**Density of states near the Fermi level and volume per atom across a set of crystals that contain titanium**

SIESTA was used with PBEsol to calculate density of states near the Fermi level and volume per atom. The calculations cover 13 crystals that contain titanium. The table below gives the results. The mean atomic mass is not a calculated result. It follows directly from the chemical formula.

```
crystal              DOS within 0.2 eV of the Fermi level (states/eV per atom)  volume per atom (Å³)  mean atomic mass (u)
TiGe (P6_3/mmc)                                                            0.3                 21.16                  60.2
Ti2Pd (P4/nmm)                                                             1.4                 15.81                  67.4
TiTaAl4 (Amm2)                                                             0.4                 15.70                  56.1
TiAl2Mo (Pmmm)                                                             0.6                 15.35                  49.4
TiAl4Mo (Amm2)                                                             0.7                 15.22                  42.0
Ti3Pd3Si2Ge (P-62m)                                                        0.5                 14.89                  65.7
TiTaMo2Si4 (Pmm2)                                                          0.4                 14.84                  66.6
Ti3Ru2W (P4/mmm)                                                           0.6                 14.71                  88.3
TiAl3CuPt (Amm2)                                                           0.5                 14.42                  64.6
Ti3Nb2Cu5 (P3m1)                                                           1.0                 14.38                  64.7
TiNbPb2O6 (P4/mmm)                                                         0.2                 12.66                  65.1
TiMoN (I4_1md)                                                             0.7                 11.81                  52.6
TiN (WC type)                                                              0.7                  9.62                  30.9
```

Knowing the density of states near the Fermi level of a crystal in this table says little about its volume per atom. The largest volume per atom in the table is that of TiGe, 21.16 Å³. The smallest is that of TiN, 9.62 Å³.

The results say nothing about whether every crystal can be made. Some of these crystals exist only on paper.